Crystals of space group Pm: band gaps

Below are calculated values of the band gaps for 10 crystals of space group Pm. The method throughout was G0W0@PBE, run in VASP. Before these calculations, all structures were relaxed with PBE. Unlike the other columns, the mean atomic mass is not a computed quantity but follows from the formula.

```
crystal,band gap (eV),mean atomic mass (u)
Al3BN4,5.78,18
ScAlGa2N4,3.73,33
Ga3AlN4,3.41,37
TiSiSn2O8,3.12,37
YGa3N4,1.95,44
GaAl3As4,1.80,56
Al3InAs2P2,1.66,51
MgZn2CdO4,1.55,41
AlIn3As2P2,0.98,73
Bi2Sb2Te3Se3,0.65,128
```

The largest band gap in the table belongs to Al3BN4 (5.78 eV), and the smallest to Bi2Sb2Te3Se3 (0.65 eV). Where the mean atomic mass is higher, the band gap is mostly smaller, though not in every case. It does not hold for GaAl3As4 against MgZn2CdO4: mean atomic mass 56 u against 41 u, but band gap 1.80 eV against 1.55 eV, so the band gap of GaAl3As4 is larger. Splitting the table, the 4 crystals that contain nitrogen average 3.72 eV in band gap, and the rest average 1.63 eV.